In this example, UPET 0.3.1 and PET-OMAD-S+D3(BJ) were used to calculate the formation energy and shear modulus for 11 crystals that contain scandium, and the results are collected in the table below.

| crystal | formation energy (eV/atom) | shear modulus (GPa) |
|---|---|---|
| ScGa2In3As6 (Cm) | -0.244 | 19 |
| ScGa2In3P6 (Cm) | -0.307 | 24 |
| ScGa5N6 (P3m1) | -0.843 | 77 |
| ScSbSe3 (R3m) | -0.950 | 26 |
| Sc3In2N5 (R-3m) | -1.304 | 130 |
| ScAl2GaN4 (R3m) | -1.331 | 167 |
| YScInN3 (Imm2) | -1.350 | 109 |
| Sc2Al3GaN6 (Amm2) | -1.440 | 177 |
| Y2ScGaN4 (R3m) | -1.561 | 89 |
| YSc2AlN4 (Cccm) | -1.792 | 144 |
| YSc2N3 (C2/m) | -2.103 | 149 |

Looking down the column, ScGa2In3As6 has the highest formation energy in the table (-0.244 eV/atom), while YSc2N3 has the lowest (-2.103 eV/atom). As a general pattern, the shear modulus tends to be lower where the formation energy is higher. Some crystals may not follow it. Looking closely, ScAl2GaN4 and Y2ScGaN4 do not fit the pattern. The formation energy is -1.331 eV/atom for ScAl2GaN4 and -1.561 eV/atom for Y2ScGaN4, while the shear modulus is 167 GPa for ScAl2GaN4 and 89 GPa for Y2ScGaN4, so the shear modulus of ScAl2GaN4 is higher. The 8 crystals that contain nitrogen have a mean formation energy of -1.466 eV/atom. For the others, the mean is -0.500 eV/atom.